Point defects in crystals that contain selenium: maximum gap near the Fermi level and maximum shift of a host atom

The maximum gap near the Fermi level and maximum shift of a host atom of 15 point defects in crystals that contain selenium are given in the table. All of them were obtained from calculations with rVV10 in the unnamed code.

<table>
<tr><th>crystal</th><th>crystal structure</th><th>defect</th><th>max. gap near the Fermi level (eV)</th><th>max. shift of a host atom (Å)</th></tr>
<tr><td>Ge3SnSe2S2</td><td>Pm</td><td>S interstitial, cell of 33 atoms</td><td>0.9</td><td>0.744</td></tr>
<tr><td>GeSnSeS</td><td>Pm</td><td>S-on-Se antisite (next to 2 Ge and 1 Sn), cell of 32 atoms</td><td>0.7</td><td>0.100</td></tr>
<tr><td>GeSb2Te2Se2</td><td>–</td><td>Sb-on-Ge antisite, sheet, cell of 28 atoms</td><td>0.6</td><td>0.208</td></tr>
<tr><td>Ge2Sn2Se3S</td><td>Pm</td><td>Se vacancy (site 4 of 6), cell of 31 atoms</td><td>0.5</td><td>0.409</td></tr>
<tr><td>Ge3SnTeSe3</td><td>Pm</td><td>Se vacancy (next to 3 Ge), cell of 31 atoms</td><td>0.5</td><td>0.642</td></tr>
<tr><td>W4Se7S</td><td>Pm</td><td>Se vacancy (site 5 of 7), cell of 23 atoms</td><td>0.5</td><td>0.091</td></tr>
<tr><td>MoTeSe</td><td>P-6m2</td><td>Cu interstitial, cell of 25 atoms</td><td>0.5</td><td>0.224</td></tr>
<tr><td>Sn2SeS</td><td>Pmn2_1</td><td>Se vacancy, cell of 31 atoms</td><td>0.4</td><td>0.494</td></tr>
<tr><td>WMo3Te7Se</td><td>P3m1</td><td>W-on-Mo antisite (site 3 of 3), cell of 36 atoms</td><td>0.4</td><td>0.007</td></tr>
<tr><td>W4Te7Se</td><td>P3m1</td><td>Te vacancy (site 6 of 7), cell of 35 atoms</td><td>0.4</td><td>0.290</td></tr>
<tr><td>Se</td><td>P3_121</td><td>Se vacancy, +3% biaxial strain in the (0001) plane, cell of 26 atoms</td><td>0.4</td><td>0.228</td></tr>
<tr><td>MoSe2</td><td>R3m</td><td>Mo interstitial, cell of 37 atoms</td><td>0.3</td><td>0.137</td></tr>
<tr><td>WMo3Te4Se4</td><td>Imm2</td><td>Te interstitial, cell of 25 atoms</td><td>0.3</td><td>1.021</td></tr>
<tr><td>Ga4TeSe3</td><td>P3m1</td><td>Se vacancy (site 3 of 3), cell of 31 atoms</td><td>0.3</td><td>0.584</td></tr>
<tr><td>Hf2SnSe3S3</td><td>P3m1</td><td>S vacancy (site 2 of 3), cell of 62 atoms</td><td>0.3</td><td>0.601</td></tr>
</table>

In this table the maximum gap near the Fermi level and the maximum shift of a host atom show no clear relation to each other. Of the crystals in the table, the Te interstitial in WMo3Te4Se4 has the largest maximum shift of a host atom (1.021 Å) and the W-on-Mo antisite in WMo3Te7Se the smallest maximum shift of a host atom (0.007 Å).